For 14 point defects in crystals that contain selenium, the defect formation energy and outward shift of the neighbours were calculated with PET-MAD-S 1.6. The calculations were done in UPET. The table shows the results.

| crystal | crystal structure | defect | defect formation energy (eV) | mean outward shift of neighbours (Å) |
|---|---|---|---|---|
| W2MoSeS5 | – | W vacancy (next to 5 S and 1 Se), sheet, cell of 26 atoms | 5.574 | 0.011 |
| Cd2HgSeS2 | P3m1 | Hg-on-Cd antisite (next to 4 S), cell of 24 atoms | 1.198 | 0.021 |
| Zn2TeSe | R3m | Te vacancy, +0.5% biaxial strain in the (0001) plane, cell of 27 atoms | 3.004 | -0.407 |
| Sn4Te3SeS4 | R3m | S vacancy (site 1 of 2), cell of 23 atoms | 1.418 | 0.300 |
| Ge4Se7S | C2 | S-on-Se antisite (site 3 of 4), cell of 36 atoms | -0.165 | -0.045 |
| InCuSe2 | I-42d | Se vacancy, cell of 31 atoms | 2.211 | 0.053 |
| LaSe | rock salt | La vacancy, cell of 31 atoms | 1.948 | -0.009 |
| SnPbSe2 | R-3m | Se vacancy, cell of 27 atoms | 2.289 | -0.073 |
| NaCuSe | P4/nmm | Na vacancy, cell of 23 atoms | 1.554 | -0.035 |
| ZnHg4Se5 | R3m | Se vacancy (site 2 of 5), cell of 29 atoms | 1.586 | -0.218 |
| NbSeS | – | Se-on-Nb antisite, sheet, cell of 36 atoms | 4.297 | 0.191 |
| Hf3Se2S4 | – | S-on-Se antisite (site 1 of 2), sheet, cell of 27 atoms | -0.453 | -0.009 |
| Mg8TeSe3S4 | P3m1 | S vacancy (site 3 of 4), cell of 47 atoms | 5.023 | -0.123 |
| CdSe2 | Pa-3 | Cd vacancy, cell of 23 atoms | 1.035 | -0.027 |

I could not find a clear trend between the outward shift of the neighbours and the defect formation energy in this table. Among these crystals, the defect formation energy is highest for the W vacancy in W2MoSeS5, with 5.574 eV. It is lowest for the S-on-Se antisite in Hf3Se2S4, with -0.453 eV. Two conditions apply to the defects. They are neutral. Their energies are taken relative to the pure elements, with which atoms are exchanged.